The table lists elastic constant C11, volume per atom and band gap for 12 crystals that contain selenium, calculated with r2SCAN+rVV10 in the unnamed plane-wave code.

\begin{tabular}{lrrrr}
\hline
crystal & structure & C11 (GPa) & volume per atom (Å³) & band gap (eV) \\
\hline
Mo2TeSeS2 & R3m & 192.74 & 20.344 & 0.6 \\
W3MoSe8 & P-6m2 & 198.80 & 20.663 & 1.0 \\
TaCu3Se4 & P-43m & 86.34 & 22.106 & 1.7 \\
TaSe2 & P6\_3/mmc & 168.62 & 22.390 & 0.0 \\
MoTeSe & P6\_3mc & 154.92 & 22.975 & 0.8 \\
Mo3Te5Se & R3 & 132.31 & 25.312 & 0.5 \\
As2Te2Se & R-3m & 106.13 & 26.634 & 0.6 \\
Sn3TeSeS & P3m1 & 87.72 & 27.654 & 0.4 \\
Se2C & Pa-3 & 11.63 & 29.353 & 2.6 \\
Pb3TeSeS & P3m1 & 90.41 & 29.616 & 0.7 \\
Hf3Te5Se & R3 & 88.17 & 30.093 & 0.0 \\
Bi5AsTe3Se3 & P3m1 & 84.64 & 31.012 & 0.0 \\
\hline
\end{tabular}

A larger volume per atom mostly goes with a lower elastic constant C11. Compared with TaCu3Se4, As2Te2Se has a larger volume per atom (26.634 Å³, 22.106 Å³) and still a higher elastic constant C11 (106.13 GPa, 86.34 GPa). Although Se2C and Pb3TeSeS nearly match in volume per atom (29.353 Å³ against 29.616 Å³), their elastic constants C11 are clearly apart, 11.63 GPa against 90.41 GPa. Of all entries, W3MoSe8 has the highest elastic constant C11, at 198.80 GPa, and Se2C the lowest, at 11.63 GPa.